### Crystals of space group I-4m2, elastic constant C33, density, Debye temperature and elastic constant C44

The table lists elastic constant C33, density, Debye temperature and elastic constant C44 for 9 crystals of space group I-4m2, all computed with PET-OMAD-S in UPET.

```json
[
  {"crystal": "Al5As2P3", "C33 (GPa)": 111.5, "density (g/cm³)": 2.932, "elastic Debye temperature (K)": 440.6, "C44 (GPa)": 52},
  {"crystal": "AlGa2P3", "C33 (GPa)": 119.5, "density (g/cm³)": 3.548, "elastic Debye temperature (K)": 427.6, "C44 (GPa)": 57},
  {"crystal": "Zn4BeS5", "C33 (GPa)": 115.3, "density (g/cm³)": 3.942, "elastic Debye temperature (K)": 393.5, "C44 (GPa)": 52},
  {"crystal": "ScSnSe2I", "C33 (GPa)": 76.6, "density (g/cm³)": 4.603, "elastic Debye temperature (K)": 152.3, "C44 (GPa)": 8},
  {"crystal": "Al2InSbN2", "C33 (GPa)": 140.6, "density (g/cm³)": 5.202, "elastic Debye temperature (K)": 317.5, "C44 (GPa)": 44},
  {"crystal": "AlIn2Sb3", "C33 (GPa)": 64.3, "density (g/cm³)": 5.276, "elastic Debye temperature (K)": 217.7, "C44 (GPa)": 31},
  {"crystal": "In3Sb2As", "C33 (GPa)": 62.3, "density (g/cm³)": 5.663, "elastic Debye temperature (K)": 203.8, "C44 (GPa)": 29},
  {"crystal": "SrZnPdSi2", "C33 (GPa)": 154.8, "density (g/cm³)": 5.810, "elastic Debye temperature (K)": 375.3, "C44 (GPa)": 68},
  {"crystal": "Cd2HgSe3", "C33 (GPa)": 60.8, "density (g/cm³)": 6.464, "elastic Debye temperature (K)": 164.6, "C44 (GPa)": 22}
]
```

The highest elastic constant C44 belongs to SrZnPdSi2 (68 GPa) and the lowest to ScSnSe2I (8 GPa). Crystals with a higher elastic constant C44 mostly have a higher Debye temperature too. An exception: SrZnPdSi2 has a higher elastic constant C44 than Al5As2P3 (68 GPa, 52 GPa), and still its Debye temperature is lower (375.3 K, 440.6 K).